In this experiment the electron affinity, band gap and ionisation energy of 14 films that contain nitrogen were computed with r2SCAN+D4, and VASP 6.6.1 was used for all runs. The table collects the results. Lattice and atomic positions were taken from an earlier relaxation carried out with PBEsol.

| crystal | crystal structure | film | electron affinity (eV) | band gap (eV) | ionisation energy (eV) |
|---|---|---|---|---|---|
| In2AsN(110) | – | 9 Å, N at the surface | 4.77 | 0.2 | 4.9 |
| B2PN(11-20) | – | 7 Å, P at the surface | 4.71 | 0.4 | 5.1 |
| GaInN2(11-20) | P3m1 | 6.7 Å | 4.44 | 1.2 | 5.6 |
| B10As2P3N5(11-20) | – | 7 Å, As at the surface | 4.43 | 0.6 | 5.0 |
| In2PN(100) | – | 8 Å, P at the surface | 4.34 | 1.1 | 5.5 |
| In4AsPN2(100) | – | 8 Å, As at the surface | 4.24 | 1.2 | 5.4 |
| In4SbPN2(100) | – | 8 Å, Sb at the surface | 3.99 | 1.3 | 5.3 |
| B10Sb2P3N5(11-20) | – | 7 Å, Sb at the surface | 3.92 | 0.7 | 4.6 |
| GaN(10-10) | wurtzite | 8.3 Å | 3.89 | 2.0 | 5.9 |
| Ga3As2N(100) | Imm2 | 7.5 Å | 3.82 | 1.6 | 5.5 |
| Al2GaInN4(010) | Cm | 8.1 Å | 3.82 | 1.8 | 5.7 |
| Al3InN4(11-20) | P3m1 | 8.0 Å | 3.72 | 1.8 | 5.5 |
| Si3N4(0001) | P6_3/m | 7.3 Å | 3.64 | 2.4 | 6.0 |
| Sr2CN2Cl2(010) | C2/m | 8.5 Å | 1.21 | 3.8 | 5.0 |

Crystals with a larger electron affinity tend to have a smaller band gap. GaInN2(11-20) and B10Sb2P3N5(11-20) go against this tendency: GaInN2(11-20) has the larger electron affinity (4.44 eV against 3.92 eV), yet its band gap is larger, 1.2 eV against 0.7 eV.

Of all crystals in the table, Sr2CN2Cl2(010) has the largest band gap, at 3.8 eV, and In2AsN(110) the smallest, at 0.2 eV. For the 3 crystals that contain boron, the band gap averages 0.6 eV. The others average 1.7 eV.